Calculations with r2SCAN in the unnamed plane-wave code gave the volume per atom and formation energy of the 13 crystals that contain nitrogen listed here. The mean atomic mass listed for each crystal followed from its formula and was not computed.

```
crystal,volume per atom (Å³),formation energy (eV/atom),mean atomic mass (u)
Zr3HfN4 (P4/mmm),11.94,-1.925,63.5
LaZrNO2 (Pmma),14.44,-2.920,55.2
ScAl2InN4 (P-42m),12.53,-1.215,33.7
HfTaN2 (P6_3/mmc),11.05,-1.466,96.9
NaPN2 (I-42d),10.73,-0.804,20.5
SiC3N4 (Pm),7.45,0.244,15.0
YGa3N4 (Pm-3m),11.11,-0.354,44.3
WMoN2 (R3),10.00,-0.377,77.0
Zr2TiN3 (I4/mmm),11.35,-1.895,45.4
Li2Pd2PtSN8 (C2/m),10.65,0.753,40.4
TiTaNbCN2 (Pm),11.31,-1.054,60.3
ZrHfNb2N4 (P3m1),11.22,-1.564,63.9
Y2Al2InN5 (R3m),11.69,-1.104,41.7
```

The table showed a tendency for crystals of larger volume per atom to have a lower formation energy. Compared with Zr2TiN3, ScAl2InN4 had a larger volume per atom, 12.53 Å³ against 11.35 Å³, but a higher formation energy, -1.215 eV/atom against -1.895 eV/atom, contrary to the tendency. Of the crystals listed, Li2Pd2PtSN8 had the highest formation energy, 0.753 eV/atom, and LaZrNO2 had the lowest formation energy, -2.920 eV/atom.